Below are 17 crystals of space group I4mm. Their effective hole mass and Debye temperature come from PBEsol calculations carried out in VASP.

```
crystal,hole mass (mₑ),elastic Debye temperature (K)
YScInN3,0.4,593
BaCa3Sb2O,0.2,265
Cs2TeBrCl5,1.8,135
Sr4H4Br3Cl,0.8,280
BaSr2CaSb2O,0.2,235
Sr4H4BrCl3,0.9,310
ScAlGaN3,0.3,843
Ti2SnPbO6,0.6,347
Cs2AgBiI5Br,0.3,124
Cs2TeICl5,1.6,128
LuScInN3,0.3,551
Cs3RbI2Br2,1.2,128
BaLaAlO4,1.2,464
LaAlPbO4,0.6,395
BaSr3Sb2O,0.2,238
CaLaAlO4,1.4,599
CsRb3I2Br2,1.1,133
```

Sorting the crystals by effective hole mass gives no clear pattern in their Debye temperature. ScAlGaN3 has the highest Debye temperature in the table, 843 K, and Cs2AgBiI5Br the lowest, 124 K. Averaged over the 3 crystals that contain nitrogen, the Debye temperature is 662 K. For the remaining crystals the mean is 270 K.